We calculated the change in volume per atom and gap between filled and empty levels of 8 indium-doped crystals that contain fluorine with r2SCAN in VASP 6.6.1. The table gives the values.

```json
[
  {"crystal": "YF3", "crystal structure": "ReO3 type", "defect": "In-doped, cell of 32 atoms", "change in volume (%)": -1.690, "gap between filled and empty levels (eV)": 6.88},
  {"crystal": "KGaF4", "crystal structure": "I-4m2", "defect": "In-doped, cell of 30 atoms", "change in volume (%)": 1.953, "gap between filled and empty levels (eV)": 5.64},
  {"crystal": "SrF2", "crystal structure": "fluorite", "defect": "In-doped, cell of 24 atoms", "change in volume (%)": -1.059, "gap between filled and empty levels (eV)": 0.53},
  {"crystal": "MgF2", "crystal structure": "P4_2/mnm", "defect": "In-doped, cell of 24 atoms", "change in volume (%)": 7.205, "gap between filled and empty levels (eV)": 0.08},
  {"crystal": "ZrMnF6", "crystal structure": "Fm-3m", "defect": "In-doped, cell of 32 atoms", "change in volume (%)": -2.619, "gap between filled and empty levels (eV)": 0.00},
  {"crystal": "RbCdF3", "crystal structure": "cubic perovskite", "defect": "In-doped, cell of 35 atoms", "change in volume (%)": 0.772, "gap between filled and empty levels (eV)": 0.00},
  {"crystal": "Cd2HgF6", "crystal structure": "P-3m1", "defect": "In-doped, cell of 36 atoms", "change in volume (%)": 0.589, "gap between filled and empty levels (eV)": 0.00},
  {"crystal": "BaZnSbF", "crystal structure": "P4/nmm", "defect": "In-doped, cell of 32 atoms", "change in volume (%)": 1.556, "gap between filled and empty levels (eV)": 0.00}
]
```

The values did not reveal any clear link between the change in volume per atom and the gap between filled and empty levels.